Band gaps of crystals that contain copper

We consider 21 crystals that contain copper. Their band gaps were calculated with VASP 6.6.1 at the HSE12 level and are listed below. The calculations use structures that had previously been relaxed with r2SCAN. The mean atomic mass is not a result of the calculations. It follows directly from the chemical formula.

\begin{tabular}{lrrr}
\hline
crystal & structure & band gap (eV) & mean atomic mass (u) \\
\hline
Cu2HgGeTe4 & I-42m & 0.6 & 113.84 \\
Cu2HgGeTe3S & Cm & 0.6 & 101.90 \\
ZnCu2GeTe4 & I-4 & 0.8 & 96.94 \\
Cu2HgSnSe4 & I-42m & 0.6 & 95.28 \\
Cu2HgGeTe2S2 & Fmm2 & 0.7 & 89.95 \\
Cu2HgSnSe2S2 & Fmm2 & 0.9 & 83.56 \\
Cu2HgGeTeS3 & Cm & 1.2 & 78.01 \\
Zn2Cu4GeSnSe8 & Amm2 & 1.0 & 75.50 \\
ZrZnCu2Se4 & I-42m & 2.1 & 74.95 \\
ZnCu2GeSe4 & I-42m & 1.2 & 72.62 \\
Cu2HgSnS4 & I-42m & 1.1 & 71.83 \\
AlCuTeS & P-4 & 2.5 & 62.55 \\
Al4Cu4Te3SeS4 & P1 & 2.5 & 59.51 \\
Al2CuAsSe2 & I-4m2 & 2.2 & 58.40 \\
CuBSe2 & I-42d & 2.7 & 58.07 \\
Al2Cu2TeSeS2 & P1 & 2.7 & 56.47 \\
MgCu2SiSe3S & Cm & 2.6 & 56.06 \\
Al4Cu4TeSe3S4 & P1 & 2.8 & 53.43 \\
AlCuSeS & P-4 & 3.2 & 50.39 \\
ZnGa2In2CuO8 & Pm & 2.5 & 44.71 \\
Al3Cu2 & P-3m1 & 0.0 & 41.61 \\
\hline
\end{tabular}

The band gap and the mean atomic mass tend to move in opposite directions: where the band gap is larger, the mean atomic mass is usually lower. Not every pair follows this pattern. For ZrZnCu2Se4 the band gap is 2.1 eV and for Al3Cu2 it is 0.0 eV, so ZrZnCu2Se4 has the larger band gap, yet the mean atomic mass of ZrZnCu2Se4, 74.95 u, is higher than the 41.61 u of Al3Cu2. AlCuSeS shows the largest band gap in the table (3.2 eV), while the smallest belongs to Al3Cu2 (0.0 eV).